The band gap and formation energy of crystals that contain tantalum

For 14 crystals that contain tantalum, the band gap and formation energy given below were calculated with PBE using ABINIT.

```
crystal     structure  band gap (eV)  formation energy (eV/atom)
TaNbP2           P3m1           0.00                       -0.16
TaNbC2         P4/mmm           0.00                       -0.64
TaInS2       P6_3/mmc           0.00                       -0.88
TaNbN2          P-6m2           0.00                       -1.11
TiTaAl9W         Fmm2           0.00                       -0.30
TaW5             Cmmm           0.00                       -0.04
Ba2ScTaO6      P4/mmm           1.16                       -3.12
TaNbAg2O6         R-3           1.55                       -1.90
SrMgTaAlO6      F-43m           1.97                       -2.75
K2TaSbO6        Fm-3m           2.28                       -2.06
Na2TaSbO6         R-3           2.76                       -2.06
CsLiTa2O6        Pmm2           2.81                       -2.59
TaNbB2O8        I-4m2           2.91                       -2.60
TaAlO4             Pc           3.29                       -2.86
```

- A mean band gap of 2.34 eV applies to the 8 crystals that contain oxygen, while the rest average 0.00 eV.
- On the whole, the formation energy falls as the band gap rises, though the trend admits exceptions.
- One departure from the trend concerns Na2TaSbO6 and Ba2ScTaO6. The band gap is 2.76 eV for Na2TaSbO6 and 1.16 eV for Ba2ScTaO6, while the formation energy is -2.06 eV/atom and -3.12 eV/atom respectively, so the formation energy of Na2TaSbO6 is higher.